For 7 crystals of space group P-3 that contain nitrogen, we calculated the band gap and lattice parameter a with PBEsol in VASP 6.6.1, and the results are collected in the table below.

| crystal | band gap (eV) | a (Å) |
|---|---|---|
| BaSr2Si6N2O12 | 4.65 | 7.4553 |
| Ba3Si6N2O12 | 4.65 | 7.5081 |
| Ba3P6N8O6 | 4.49 | 7.4087 |
| Sr3Si6N2O12 | 4.49 | 7.3888 |
| Li14P2N6O3 | 3.77 | 5.6407 |
| ThLi2N2 | 2.11 | 6.3700 |
| Ta4CN | 0.00 | 5.3164 |

Separating the 3 crystals that contain silicon from the rest gives mean band gaps of 4.60 eV and 2.59 eV, respectively. Across the table, lattice parameter a and band gap broadly rise together. Exceptions do occur. ThLi2N2 has a larger lattice parameter a than Li14P2N6O3 (6.3700 Å against 5.6407 Å), yet its band gap is smaller (2.11 eV against 3.77 eV). Whether each of these crystals can actually be made is not established by such calculations. Some are known only on paper.